### Germanium-doped crystals that contain phosphorus: maximum gap near the Fermi level, distance to the site's neighbours and change in volume per atom

The table lists maximum gap near the Fermi level, distance to the site's neighbours and change in volume per atom for 11 germanium-doped crystals that contain phosphorus, calculated with r2SCAN in the unnamed code.

```
crystal     crystal structure                                                                 defect  max. gap near the Fermi level (eV)  mean distance to neighbours (Å)  change in volume (%)
Zn3P2                P4_2/nmc                                             Ge-doped, cell of 40 atoms                                 0.4                             2.47                   0.4
Ga4SbAsP2                Amm2                                             Ge-doped, cell of 32 atoms                                 0.5                             2.45                   0.0
CdSnP2                  I-42d                                             Ge-doped, cell of 40 atoms                                 0.8                             2.36                  -1.2
Ga2InP3                    Cm  Ge-doped, −3.6% biaxial strain in the (11-20) plane, cell of 24 atoms                                 0.9                             2.44                   0.7
CuPN2                   I-42d                                             Ge-doped, cell of 32 atoms                                 0.9                             2.17                   6.0
GaP                      R-3m                                             Ge-doped, cell of 52 atoms                                 0.9                             2.41                  -0.1
GaIn2P3                  Imm2                                             Ge-doped, cell of 30 atoms                                 1.0                             2.43                   0.7
Al4Ga3AsP6                R3m                                             Ge-doped, cell of 42 atoms                                 1.0                             2.41                   0.2
Ga5As4P                    Cm                                             Ge-doped, cell of 50 atoms                                 1.2                             2.41                   0.0
Ga3InP4                  Amm2                                             Ge-doped, cell of 32 atoms                                 1.4                             2.46                   0.7
Al4GaP5                  Imm2                                             Ge-doped, cell of 30 atoms                                 1.8                             2.40                   0.1
```

The largest distance to the site's neighbours in the table belongs to Ge-doped Zn3P2, at 2.47 Å. At the other end is Ge-doped CuPN2, with 2.17 Å. The changes in volume per atom do not follow the distances to the site's neighbours in any recognisable pattern. Averaged over the 8 crystals that contain gallium, the distance to the site's neighbours is 2.43 Å, against 2.33 Å for the rest.